The table lists the volume per atom and density of 6 crystals that contain magnesium, calculated with PBE in VASP. The mean atomic mass is taken from the formula, not from any calculation.

| crystal | volume per atom (Å³) | mean atomic mass (u) | density (g/cm³) |
|---|---|---|---|
| Mg3Cd2Te5 (R3m) | 35.2 | 93.6 | 4.4 |
| KMgPd3 (cubic perovskite) | 23.3 | 76.5 | 5.5 |
| Mg3Sn2N2 (P4mm) | 21.0 | 48.3 | 3.8 |
| Mg4Ge3N (P-6m2) | 17.2 | 41.1 | 4.0 |
| MgW (Cmmm) | 17.1 | 104.1 | 10.1 |
| MgB3 (P6/mmm) | 13.8 | 14.2 | 1.7 |

The density is highest for MgW and lowest for MgB3, at 10.1 g/cm³ and 1.7 g/cm³. A higher mean atomic mass tends to go with a higher density.

Against this, Mg3Cd2Te5 has a higher mean atomic mass than KMgPd3 (93.6 u against 76.5 u) but a lower density (4.4 g/cm³ against 5.5 g/cm³). Although its atoms are heavier, Mg3Cd2Te5 is the less dense of the two because they take up more room: 35.2 Å³ per atom against 23.3 Å³ for KMgPd3.